## Computed layer spacing, mean nearest-neighbour distance and minimum direct gap of sheets that contain nitrogen

The table below lists the layer spacing, mean nearest-neighbour distance and minimum direct gap of 6 sheets that contain nitrogen, all calculated with LDA in CP2K.

```
crystal,form,layer spacing (Å),mean nearest-neighbour distance (Å),minimum direct gap (eV)
B4PN3,5 layers,3.86,1.5021,2.78
Ti2BrN2Cl,2 layers,7.83,2.1455,0.15
ZrBrN,2 layers,8.48,2.3181,1.73
ZrNCl,3 layers,8.97,2.3061,2.09
BN,5 layers,3.26,1.4375,4.36
BiSbN2F2,2 layers,5.73,2.0888,1.84
```

Among the crystals listed, BN has the largest minimum direct gap, at 4.36 eV, while Ti2BrN2Cl has the smallest, at 0.15 eV. There is a general tendency for the minimum direct gap to decrease as the mean nearest-neighbour distance increases, with some departures from it. A case that does not fit is the comparison of ZrBrN (mean nearest-neighbour distance 2.3181 Å, minimum direct gap 1.73 eV) with Ti2BrN2Cl (mean nearest-neighbour distance 2.1455 Å, minimum direct gap 0.15 eV), where the larger mean nearest-neighbour distance is accompanied by a larger minimum direct gap.